For 9 crystals of space group Imm2 that contain oxygen we calculated the minimum direct gap and formation energy with PBEsol, using the unnamed code, and the results are collected in the following table.

```
crystal     minimum direct gap (eV)  formation energy (eV/atom)
LuYAl2O6                       4.49                      −3.367
LuYGa2O6                       3.76                      −2.726
K4HfCO6                        3.49                      −2.046
Sr2CdWO6                       3.00                      −2.386
CdWPb2O6                       2.93                      −1.583
LuYIn2O6                       2.09                      −2.494
SiGeSnCO8                      2.08                      −1.579
Ba3In2S3O3                     1.04                      −1.726
Zn2GeO3                        0.89                      −1.180
```

The minimum direct gap and the formation energy mostly move in opposite directions here. K4HfCO6 and LuYIn2O6 go against this. Although K4HfCO6 has the larger minimum direct gap of the two, 3.49 eV against 2.09 eV, its formation energy is higher, −2.046 eV/atom against −2.494 eV/atom.